For this report I calculated the density, density of states near the Fermi level, band gap and formation energy of 7 crystals of space group C2/m with r2SCAN+rVV10, using the unnamed plane-wave code, and the results are collected in the table.

```
crystal   density (g/cm³)  DOS within 0.2 eV of the Fermi level (states/eV per atom)  band gap (eV)  formation energy (eV/atom)
SiGePb                6.4                                                      0.091          0.000                      0.2380
TaAg5                11.8                                                      0.393          0.000                      0.2279
Ti2TaS6               4.5                                                      0.387          0.000                     -1.4983
TaIr5                21.7                                                      0.803          0.000                     -0.3840
PtMoS4                6.2                                                      0.499          0.000                     -0.4937
Zr2TaS6               4.8                                                      0.323          0.000                     -1.6425
Zr2TiTe6              6.2                                                      0.288          0.000                     -0.9737
```

When I compared the density with the formation energy, a higher density was most of the time linked to a higher formation energy. An example that breaks the pattern is TaIr5 compared with SiGePb. Its density (21.7 g/cm³) is higher than that of SiGePb (6.4 g/cm³), and still its formation energy (-0.3840 eV/atom) is lower than the 0.2380 eV/atom of SiGePb. Of all the crystals in the table, TaIr5 has the highest density (21.7 g/cm³) and Ti2TaS6 the lowest (4.5 g/cm³).